This table lists the minimum direct gap and ionisation energy of 10 films with (110) faces. We calculate all values with HSE06@PBE in GPAW. The calculations start from structures already relaxed with r2SCAN.

```
crystal	crystal structure	film	minimum direct gap (eV)	ionisation energy (eV)
SrF2(110)	fluorite	16.3 Å	7.5	8.2
SrCl2(110)	fluorite	17.1 Å	5.9	7.1
BN(110)	zinc blende	11.5 Å	4.5	7.6
Cs2SnCl6(110)	Fm-3m	14.6 Å	4.0	8.2
Li2Se(110)	antifluorite	17.0 Å	3.9	5.8
ZnS(110)	zinc blende	7.6 Å	3.6	6.9
Li4HN(110)	I4_1/a	8.5 Å	2.9	4.3
SiC(110)	zinc blende	12.3 Å, H-capped	2.8	5.7
SnS2(110)	I-42d	7.8 Å	2.7	7.3
Pb2TeSe(110)	P4mm	6.3 Å	1.5	4.7
```

In most cases, a crystal whose ionisation energy is higher also has a larger minimum direct gap. SnS2(110) breaks the pattern relative to Li2Se(110). Its ionisation energy is higher (7.3 eV against 5.8 eV), while its minimum direct gap is smaller (2.7 eV against 3.9 eV).